# Results for crystals that contain aluminium: minimum direct gaps

We calculate minimum direct gaps for 9 crystals that contain aluminium with G0W0@HSE06, using VASP 6.6.1, and list them below. The geometries are those relaxed beforehand with HSE06. The atomic mass column needs no calculation. Each value derives from the formula.

```
crystal	structure	minimum direct gap (eV)	mean atomic mass (u)
AlCdAgTe3	Cm	1.622	105
InAlSb2	P3m1	1.352	96
Al4InSb4P	I-4	2.164	74
AlInP2	P3m1	2.719	51
InAlN2	P3m1	2.546	42
Al3InP4	Amm2	2.460	40
NbAlO4	C2/m	6.482	31
Al3B3SbP2N3	P31m	1.782	28
Al2O3	R-3c	9.688	20
```

Of all entries, InAlSb2 shows the smallest minimum direct gap, 1.352 eV, and Al2O3 the largest minimum direct gap, 9.688 eV. A higher mean atomic mass mostly comes with a smaller minimum direct gap.

Exceptions exist, among them AlInP2 and Al3B3SbP2N3. The mean atomic mass of AlInP2 is higher (51 u versus 28 u), while its minimum direct gap is larger (2.719 eV versus 1.782 eV). The mean minimum direct gap is 2.248 eV for the 5 crystals that contain indium and 4.894 eV for all others.